**The gap between filled and empty levels, defect formation energy and outward shift of the neighbours of point defects in crystals that contain silicon**

The table lists the gap between filled and empty levels, defect formation energy and outward shift of the neighbours of 8 point defects in crystals that contain silicon. All values were calculated with PBE in VASP 6.6.1.

```
crystal       crystal structure                                                      defect  gap between filled and empty levels (eV)  defect formation energy (eV)  mean outward shift of neighbours (Å)
W2MoSi6                    C222                                 W vacancy, cell of 35 atoms                                      0.00                          2.18                                 −0.08
Ru4Si3Ge                     R3  Ru vacancy (next to 1 Ge, 6 Ru and 6 Si), cell of 31 atoms                                      0.00                          1.48                                 −0.06
Si3N4                      P31c                   N vacancy (site 2 of 4), cell of 27 atoms                                      0.00                          3.57                                 −0.07
SiGeSn                     P3m1        Ge vacancy (next to 3 Ge and 1 Si), cell of 35 atoms                                      0.00                          2.45                                 −0.23
Mg2SiO4                  spinel                                Mg vacancy, cell of 55 atoms                                      0.00                          7.90                                  0.10
SiGeSnN4                     Cm                         Ge-on-Sn antisite, cell of 28 atoms                                      1.08                         −0.90                                 −0.09
Mg4ZrSi2SnN8                 P1           Sn-on-Si antisite (site 2 of 2), cell of 32 atoms                                      2.19                          3.70                                  0.26
Si2GeN4                  P2_1/m           Ge-on-Si antisite (site 1 of 2), cell of 28 atoms                                      3.46                          2.56                                  0.08
```

When the crystals are compared, a higher defect formation energy is usually matched by a larger outward shift of the neighbours. Against this tendency, the outward shift of the neighbours of the Ge vacancy in SiGeSn (−0.23 Å) is smaller than that of the Ru vacancy in Ru4Si3Ge (−0.06 Å), although the Ge vacancy in SiGeSn has a higher defect formation energy (2.45 eV against 1.48 eV). The defects carry no charge. Energies are stated for exchange of atoms with the pure elements.